What follows is a table of 21 films that contain platinum with their surface energy and mean nearest-neighbour distance, each value calculated with MACE-MPA-0 in MACE 0.3.16.

```
crystal	crystal structure	film	surface energy (J/m²)	mean nearest-neighbour distance (Å)
PtIrO4(100)	Cmmm	12.9 Å	0.88	1.9923
NiPt3Si4(010)	P2_1/m	8.8 Å	1.53	2.3573
Co2Ni2Pt(11-20)	R3m	7.7 Å	2.23	2.4181
Ni4Pt(100)	C2/m	10.8 Å	2.26	2.4556
LaFePtSi2(100)	I-4m2	8.2 Å	1.35	2.4620
NiPtSiGe(110)	P4mm	4.7 Å	0.69	2.4785
Pt2SiGe(110)	P4mm	4.9 Å	0.61	2.4880
PtGe(100)	Pnma	5.7 Å	1.18	2.4948
FeCo2Pt(110)	Pmmm	6.3 Å	1.79	2.4981
CoPt(11-20)	WC type	9.4 Å	2.06	2.5165
HfPtSi(110)	Pnma	8.3 Å	2.00	2.5264
ZrPtSi(010)	Pnma	5.9 Å	2.09	2.5468
CuPt(11-20)	R-3m	6.8 Å	1.85	2.6007
AlPt(110)	CsCl type	10.8 Å	0.84	2.6100
PtRu3(100)	Imm2	6.8 Å	2.76	2.6228
LiPt(11-20)	WC type	4.1 Å	1.51	2.6418
CuPtSn2(11-20)	P-3m1	4.1 Å	0.77	2.6478
Pd2Pt3(001)	C2/m	4.4 Å	1.75	2.7045
InPt3(311)	Cu3Au type	7.2 Å	1.59	2.7184
PtSn4(110)	Ccce	8.5 Å	0.53	2.7361
Zr2ZnPt(110)	P4mm	7.1 Å	1.27	2.7687
```

In this set of crystals, knowing the mean nearest-neighbour distance tells you little about the surface energy. No crystal in the table has a surface energy above that of PtRu3(100), which is 2.76 J/m², or below that of PtSn4(110), which is 0.53 J/m².